### Minimum optical phonon frequency, lattice parameter c and elastic constant C13 across crystals of space group I4/m that contain nitrogen

The table below lists minimum optical phonon frequency, lattice parameter c and elastic constant C13 for 6 crystals of space group I4/m that contain nitrogen. These are calculated values, obtained with PET-MAD-S 1.6 using UPET.

```
crystal  min. optical phonon at Γ (cm⁻¹)  c (Å)  C13 (GPa)
TaNb4N5                               92  4.354        117
Sc4GaN5                               72  4.467        106
Sc4AlN5                               77  4.442        104
Sc4InN5                              174  4.523        104
YSc4N5                               205  4.588         79
Sc5PN4                               135  4.733         62
```

The highest elastic constant C13 in the table belongs to TaNb4N5 (117 GPa), and the lowest to Sc5PN4 (62 GPa). The elastic constant C13 and the lattice parameter c broadly run in opposite directions here. A higher elastic constant C13 usually means a smaller lattice parameter c, though not in every case. An example that does not fit is Sc4GaN5 against Sc4AlN5: 106 GPa against 104 GPa in elastic constant C13, but 4.467 Å against 4.442 Å in lattice parameter c, so the lattice parameter c of Sc4GaN5 is larger. The series Sc4AlN5 104 GPa, Sc4GaN5 106 GPa, Sc4InN5 104 GPa changes one element down a group, but the elastic constant C13 neither rises nor falls all the way.